# Calculated band gap and lattice parameter a of crystals of space group I4_1/amd

This table summarizes calculated values of band gap and lattice parameter a for 8 crystals of space group I4_1/amd. Each value comes from rev-vdW-DF2, as implemented in CP2K 2026.2.

```
crystal	band gap (eV)	a (Å)
SiO2	5.8	3.5170
HfO2	4.4	3.9683
ZrO2	3.8	4.0217
LiGaO2	3.0	4.1006
TiO2	2.0	3.8029
LiTlO2	0.3	4.6505
Si	0.0	4.8154
TiNbN2	0.0	4.3432
```

- The band gap and the lattice parameter a broadly move in opposite directions: where the band gap is larger, the lattice parameter a is usually smaller.
- Among the departures from this tendency is ZrO2. Its band gap of 3.8 eV exceeds the 2.0 eV of TiO2, whereas its lattice parameter a (4.0217 Å) is larger than the 3.8029 Å found for TiO2.
- At one end of the range stands Si, with a lattice parameter a of 4.8154 Å, and at the other SiO2, with 3.5170 Å.